**Crystals of space group P-3m1 that contain selenium: formation energy and lattice parameter a**

Using vdW-DF-C09 in SIESTA, we calculated the formation energy and lattice parameter a of 9 crystals of space group P-3m1 that contain selenium, and the results are listed below. The column for mean atomic mass is taken from the formula of each crystal, not from the calculations.

```
crystal      mean atomic mass (u)  formation energy (eV/atom)   a (Å)
LiMo3Se6                     76.9                      −0.543  3.3173
Ti2Se3S                      60.8                      −1.350  3.4668
GeSnSe4                      84.5                      −0.267  3.7808
Ga2Ge2Se5                    75.5                      −0.413  3.8337
Sc2GeSb2Se7                  79.9                      −0.894  3.9495
Cd3Te2Se                    111.9                      −0.328  4.1588
BiSe                        144.0                      −0.354  4.2493
Sn3Te2Se                    115.1                      −0.402  4.4176
Pb3Te2Se                    159.3                      −0.468  4.5084
```

A larger lattice parameter a mostly comes with a higher mean atomic mass in this table, though not in every case. Exceptions exist. For Ti2Se3S, the lattice parameter a is 3.4668 Å and the mean atomic mass 60.8 u, for LiMo3Se6 they are 3.3173 Å and 76.9 u, so the lattice parameter a of Ti2Se3S is larger while its mean atomic mass is lower. Of all entries, Pb3Te2Se has the largest lattice parameter a at 4.5084 Å, and LiMo3Se6 has the smallest lattice parameter a at 3.3173 Å. The 3 crystals that contain tellurium have a mean lattice parameter a of 4.3616 Å. The rest average 3.7662 Å.